Here you will find calculated values of the distance to the site's neighbours and substitution energy for 13 indium-doped crystals. The calculations were done with PBEsol in VASP 6.6.1.

| crystal | crystal structure | defect | mean distance to neighbours (Å) | substitution energy (eV) |
|---|---|---|---|---|
| SiC | wurtzite | In-doped, cell of 36 atoms | 2.1344 | 4.3 |
| SiGe | Imm2 | In-doped, cell of 30 atoms | 2.5607 | 1.0 |
| Zn4SiSnO8 | I-4 | In-doped, cell of 28 atoms | 2.1269 | 0.8 |
| Sn2PbC3 | P3m1 | In-doped, cell of 24 atoms | 2.2254 | 1.0 |
| TlMo3Se3 | P6_3/m | In-doped, cell of 28 atoms | 3.4606 | 0.3 |
| SnO2 | P4_2/mnm | In-doped, cell of 24 atoms | 2.1421 | 2.4 |
| GaAlSb2 | Pm | In-doped, cell of 24 atoms | 2.7769 | 0.2 |
| GaN | zinc blende | In-doped, cell of 32 atoms | 2.1131 | 1.5 |
| Nb2SnC | P6_3/mmc | In-doped, cell of 32 atoms | 3.0993 | 0.1 |
| SnPb3S4 | Cmmm | In-doped, cell of 32 atoms | 2.9207 | 0.4 |
| Sn4TeS7 | R3m | In-doped, cell of 24 atoms | 2.6288 | 0.4 |
| MgZnTe2 | R3m | In-doped, cell of 28 atoms | 2.9549 | 0.9 |
| TiO2 | P4_2/mnm | In-doped, +1.2% biaxial strain in the (001) plane, cell of 24 atoms | 2.1297 | 6.4 |

The distance to the site's neighbours and the substitution energy tend to run in opposite directions here: a larger distance to the site's neighbours usually comes with a lower substitution energy. Compare In-doped SnO2 with In-doped Zn4SiSnO8. Although In-doped SnO2 has the larger distance to the site's neighbours (2.1421 Å, against 2.1269 Å for In-doped Zn4SiSnO8), its substitution energy of 2.4 eV is higher than the 0.8 eV of In-doped Zn4SiSnO8. For the 3 crystals in the table that contain oxygen, the distance to the site's neighbours averages 2.1329 Å, while the remaining crystals average 2.6875 Å. Although In-doped GaN and In-doped TiO2 are almost equal in distance to the site's neighbours (2.1131 Å against 2.1297 Å), the substitution energy of In-doped GaN is 1.5 eV and that of In-doped TiO2 is 6.4 eV. Each defect here is neutral, and its energy is taken relative to the pure elements, with which atoms are exchanged.